**Calculated band gap and effective electron mass for crystals that contain magnesium**

Calculated data: band gap and effective electron mass of 9 crystals that contain magnesium. Method: PBE+D4. Program: VASP. The crystal structures come from an earlier relaxation with PBEsol.

\begin{tabular}{lrrr}
\hline
crystal & structure & band gap (eV) & electron mass (mₑ) \\
\hline
MgAl4HgO8 & F-43m & 2.50 & 0.3 \\
CaMgSiCO6 & R3 & 4.19 & 0.8 \\
MgZnCd2O4 & Pm & 0.59 & 0.2 \\
MgZn4Te2Se3 & R3m & 0.83 & 0.1 \\
CaMgSi2O6 & R-3 & 5.33 & 0.5 \\
Mg3ZnO4 & P3m1 & 2.23 & 0.3 \\
MgAlInO4 & R3m & 2.68 & 0.3 \\
MgZnAl4O8 & F-43m & 4.51 & 0.4 \\
MgCd4Te2Se3 & R3m & 0.41 & 0.1 \\
\hline
\end{tabular}

Band gap ranges from 0.41 eV for MgCd4Te2Se3 to 5.33 eV for CaMgSi2O6. The band gap follows the effective electron mass in most cases. A larger effective electron mass tends to mean a larger band gap. CaMgSiCO6 goes against this: its effective electron mass is larger than that of CaMgSi2O6 (0.8 mₑ against 0.5 mₑ), yet its band gap is smaller (4.19 eV against 5.33 eV). Band gaps from PBE+D4 are usually smaller than measured ones. Some of these crystals exist only on paper. Calculations of this kind cannot tell which ones can be made.